### Distance to the site's neighbours, maximum atomic spin moment, gap between filled and empty levels and change in volume per atom of point defects in crystals that contain bismuth

For 8 point defects in crystals that contain bismuth, distance to the site's neighbours, maximum atomic spin moment, gap between filled and empty levels and change in volume per atom were calculated with PBEsol using the unnamed code and are tabulated below.

| crystal | crystal structure | defect | mean distance to neighbours (Å) | max. spin moment of an atom (μB) | gap between filled and empty levels (eV) | change in volume (%) |
|---|---|---|---|---|---|---|
| AlBiO3 | R3c | Ti-doped, cell of 40 atoms | 2.16 | 0.72 | 0.181 | -1.4 |
| Bi2SeO2 | I4/mmm | Co-doped, cell of 25 atoms | 1.83 | 1.44 | 0.199 | -1.3 |
| B3BiO6 | C2 | Sn-doped, cell of 40 atoms | 2.02 | 0.09 | 0.629 | 5.0 |
| ScFeBi2O6 | R3 | 4.17% Cl | 2.86 | 3.49 | 0.000 | 10.8 |
| YCd2BiBr2O4 | Pm | 25% S | 2.50 | 0.37 | 0.134 | -2.7 |
| BiFeO3 | R3c | P-doped, cell of 40 atoms | 2.22 | 3.56 | 0.759 | 0.9 |
| ScAlBi2O6 | R3 | 25% Cd | 2.38 | 0.18 | 0.000 | -2.6 |
| MoBi6O12 | R-3 | Ge-doped, cell of 57 atoms | 2.43 | 0.23 | 0.000 | -0.5 |

On the whole, the distance to the site's neighbours is smaller where the gap between filled and empty levels is larger. Compared with ScAlBi2O6 with 25% Cd, YCd2BiBr2O4 with 25% S has the larger gap between filled and empty levels (0.134 eV against 0.000 eV), yet its distance to the site's neighbours of 2.50 Å is larger than the 2.38 Å of ScAlBi2O6 with 25% Cd. Another exception: P-doped BiFeO3 exceeds Co-doped Bi2SeO2 in gap between filled and empty levels (0.759 eV against 0.199 eV), while its distance to the site's neighbours of 2.22 Å is larger than the 1.83 Å of Co-doped Bi2SeO2.